We ran PBE calculations in the unnamed plane-wave code on 10 crystals that contain potassium and collected their volume per atom and net spin moment per atom in the table below. Keep in mind that these calculations say nothing about whether every one of these crystals can actually be made. Some exist only on paper.

```
crystal    structure  volume per atom (Å³)  net moment per atom (μB)
RbKFe4As4       Cmmm                 20.40                       0.3
KGdIr2S6      P4/mmm                 20.46                       0.7
KLaV2O6       P4/mmm                 11.57                       0.2
KCr2As2       I4/mmm                 23.10                       1.0
RbKHo2S4        C2/m                 26.95                       1.0
KYCr2O6       P4/mmm                 11.00                       0.4
RbK2Mn2F7     I4/mmm                 16.72                       0.8
K2MnPI          Ima2                 34.49                       1.0
KMn2As2       I4/mmm                 20.78                       0.8
KTi2FeO6      P4/mmm                 11.57                       0.5
```

The volume per atom ranges from 11.00 Å³ for KYCr2O6 up to 34.49 Å³ for K2MnPI. The net spin moment per atom and the volume per atom mostly rise together here, with a few crystals out of step. An exception to watch for is KTi2FeO6. Its net spin moment per atom of 0.5 μB is above the 0.3 μB of RbKFe4As4, and still its volume per atom (11.57 Å³) is smaller than that of RbKFe4As4 (20.40 Å³). If we take only the 3 crystals that contain oxygen, the volume per atom averages 11.38 Å³. Over the remaining crystals it averages 23.27 Å³.